# Table of bulk modulus and transverse speed of sound for crystals of space group P3m1

The following table summarises bulk modulus and transverse speed of sound for 7 crystals of space group P3m1. The values were computed in CP2K at the LDA level.

```
crystal     bulk modulus (GPa)  transverse speed of sound (km/s)
Al2InSbAs2                  60                             2.571
Cd2HgS3                     65                             1.725
In3AsP2                     67                             2.480
AlInAsP                     72                             2.869
CdZnS2                      72                             2.297
Al2GaAs2P                   79                             3.424
Si3Sn2C                     86                             3.240
```

A general tendency is seen: as the transverse speed of sound becomes higher, the bulk modulus mostly becomes higher too. One departure from this is found for Al2InSbAs2 compared with CdZnS2. The transverse speed of sound is higher for Al2InSbAs2 (2.571 km/s against 2.297 km/s), but the bulk modulus is lower (60 GPa against 72 GPa).

At the ends of the range of the transverse speed of sound stand Al2GaAs2P (3.424 km/s) and Cd2HgS3 (1.725 km/s). A mean transverse speed of sound of 2.955 km/s is obtained for the 3 crystals that contain aluminium, compared with 2.436 km/s for the rest.